Using GPAW 26.7.0 with PBE, maximum zone-centre phonon frequency without LO shift and band gap were computed for 15 crystals of four elements, and these values make up the table below. Mean atomic masses need no calculation of this kind, since they follow from the formula.

| crystal | mean atomic mass (u) | max. phonon at Γ, no LO shift (cm⁻¹) | band gap (eV) |
|---|---|---|---|
| SnPbTeS (Pmmn) | 121 | 160.9 | 0.000 |
| SnPb2Se2S (P3m1) | 121 | 190.1 | 0.155 |
| SnPb2SeS2 (P3m1) | 113 | 220.3 | 0.168 |
| Cs2InAuBr6 (I4/mmm) | 106 | 206.2 | 0.919 |
| MgZnCd2Te4 (Cm) | 103 | 242.9 | 1.001 |
| In4SbAsP2 (Cm) | 90 | 301.6 | 0.000 |
| GaInTeS (Pm) | 86 | 325.7 | 0.999 |
| AlBiAsP (P3m1) | 85 | 435.8 | 0.000 |
| CsY2AsC (P4mm) | 80 | 348.6 | 0.427 |
| MgSn2Se2S (P-3m1) | 75 | 244.1 | 0.000 |
| BaTiTe2H2 (Pmm2) | 74 | 1293.5 | 0.284 |
| CsLiBrCl (R3m) | 64 | 234.2 | 4.222 |
| Ba2HfTiO6 (Fm-3m) | 60 | 757.0 | 2.388 |
| FeCoSiGe (P4mm) | 54 | 375.6 | 0.000 |
| TiGe2SnO6 (P4/mmm) | 41 | 817.4 | 1.667 |

If the rows are compared pairwise, the one with the higher maximum zone-centre phonon frequency without LO shift usually has the lower mean atomic mass. Compare GaInTeS with CsLiBrCl. With 325.7 cm⁻¹ against 234.2 cm⁻¹, GaInTeS has the higher maximum zone-centre phonon frequency without LO shift, and still its mean atomic mass is higher: 86 u against 64 u. Of all entries, BaTiTe2H2 shows the highest maximum zone-centre phonon frequency without LO shift (1293.5 cm⁻¹), while SnPbTeS shows the lowest (160.9 cm⁻¹). Averaged over the 3 crystals that contain titanium, the maximum zone-centre phonon frequency without LO shift comes to 956.0 cm⁻¹, compared with 273.8 cm⁻¹ for the rest.

Keep in mind that some of these crystals exist only on paper, and calculations like these do not tell us whether all of them can be made.